The table below lists the ionisation energy and band gap of 14 films with (0001) faces, calculated with HSE06@PBE in GPAW. The crystal structures had been relaxed with PBE before these calculations.

| crystal | crystal structure | film | ionisation energy (eV) | band gap (eV) |
|---|---|---|---|---|
| Rh4Ir2S9(0001) | – | 8 Å, Ir at the surface | 5.732 | 0.5 |
| K3P(0001) | P6_3/mmc | 5.1 Å | 2.487 | 0.8 |
| Si(0001) | P6_3/mmc | 12.7 Å, H-capped | 4.872 | 1.3 |
| Ge15Sb2N18(0001) | – | 8 Å, Sb at the surface | 5.711 | 1.4 |
| CaMg2Sb2(0001) | P-3m1 | 22.7 Å | 4.237 | 1.8 |
| SrMgCdP2(0001) | – | 15 Å, Mg at the surface | 4.244 | 1.8 |
| Al2Rh4S9(0001) | – | 8 Å, Al at the surface | 6.887 | 1.9 |
| In2S3(0001) | R-3c | 8.9 Å | 7.483 | 2.6 |
| Ga2O3(0001) | R-3c | 4.5 Å | 7.476 | 3.9 |
| GeO2(0001) | P3_121 | 11.5 Å | 9.729 | 5.1 |
| AlGaO3(0001) | R-3 | 13.4 Å | 7.868 | 5.3 |
| SiO2(0001) | – | 7 Å, O at the surface | 9.841 | 5.3 |
| Y2O3(0001) | P-3m1 | 11.8 Å | 7.563 | 5.7 |
| Al2O3(0001) | R-3c | 6.6 Å | 8.175 | 6.6 |

The highest ionisation energy in the table was found for SiO2(0001), at 9.841 eV. The lowest ionisation energy was that of K3P(0001), at 2.487 eV. In most cases, the crystals with the larger band gap also showed the higher ionisation energy. Comparing CaMg2Sb2(0001) with Rh4Ir2S9(0001) gave an exception. CaMg2Sb2(0001) had a larger band gap, 1.8 eV against 0.5 eV, and still an ionisation energy that was lower, 4.237 eV against 5.732 eV. For the 6 crystals that contain oxygen, the mean ionisation energy came to 8.442 eV, compared with 5.207 eV for the others.